# Point defects in crystals that contain strontium: distance to the site's neighbours, gap between filled and empty levels, substitution energy and change in volume per atom

For 6 point defects in crystals that contain strontium, the table gives the distance to the site's neighbours, gap between filled and empty levels, substitution energy and change in volume per atom obtained from PBE calculations in CP2K.

| crystal | crystal structure | defect | mean distance to neighbours (Å) | gap between filled and empty levels (eV) | substitution energy (eV) | change in volume (%) |
|---|---|---|---|---|---|---|
| Sr2ZrTiO6 | I4/m | Cl-doped, cell of 40 atoms | 2.4385 | 0.000 | 3.705 | 3.17 |
| Sr3PbO | Pm-3m | Cl-doped, cell of 35 atoms | 2.9042 | 0.000 | 2.848 | 4.18 |
| SrCl2 | Pnnm | Br-doped, cell of 24 atoms | 3.0699 | 4.868 | 0.450 | 1.02 |
| SrTiO3 | cubic perovskite | Ba-doped, cell of 40 atoms | 2.8367 | 1.739 | 0.399 | 0.91 |
| BaSrF4 | R-3m | Ca-doped, cell of 24 atoms | 2.5141 | 6.266 | 0.335 | -1.94 |
| Sr2PH | P3m1 | Ca-doped, cell of 36 atoms | 2.9831 | 1.691 | 0.174 | -0.69 |

Where the gap between filled and empty levels is larger, the change in volume per atom is usually smaller. Compare Br-doped SrCl2 and Ca-doped Sr2PH. Although the gap between filled and empty levels of Br-doped SrCl2 is larger (4.868 eV against 1.691 eV), its change in volume per atom (1.02 %) is larger than the -0.69 % of Ca-doped Sr2PH. The 3 crystals that contain oxygen have a mean gap between filled and empty levels of 0.580 eV, the others one of 4.275 eV.